This table gives calculated electron affinity and band gap for 12 films that contain zinc. The calculations used PBEsol and were run in the unnamed plane-wave code.

```
crystal               crystal structure                     film  electron affinity (eV)  band gap (eV)
MgZn4S5(100)                       Imm2                    5.7 Å                   3.510           2.51
ZnSe(11-20)                         R3m                    6.0 Å                   3.631           2.16
ZrZnN2(11-20)                      P3m1                    6.5 Å                   2.347           2.14
MgZn4Te5(11-20)                     R3m                    4.3 Å                   3.298           2.14
MgZnSe2(11-20)                      R3m                   10.2 Å                   3.756           2.13
MgZn2Te3(100)                         –  11 Å, Te at the surface                   3.436           1.93
ZnCdTe2(11-20)                     P3m1                    8.8 Å                   3.566           1.82
Zn7Al7Sb2P5S7(11-20)                  –  13 Å, Sb at the surface                   4.025           1.46
ZnCd3HgTe5(010)                      Cm                    9.1 Å                   3.901           1.28
Zn4CdTeSe4(010)                    Imm2                    6.2 Å                   3.864           1.11
MgZn4O5(110)                     I4/mmm                    6.4 Å                   3.901           1.09
ZnHgS2(10-10)                    P6_3mc                   10.2 Å                   4.763           0.73
```

Of all entries, ZnHgS2(10-10) has the largest electron affinity (4.763 eV) and ZrZnN2(11-20) the smallest electron affinity (2.347 eV). On the whole, the band gap drops as the electron affinity rises, though not in every case. The tendency does not hold for ZnSe(11-20) and MgZn2Te3(100). With 3.631 eV, ZnSe(11-20) has a larger electron affinity than MgZn2Te3(100) (3.436 eV), while its band gap, 2.16 eV, is larger than that of MgZn2Te3(100) (1.93 eV). The 3 crystals that contain sulfur have a mean electron affinity of 4.099 eV, the rest one of 3.522 eV.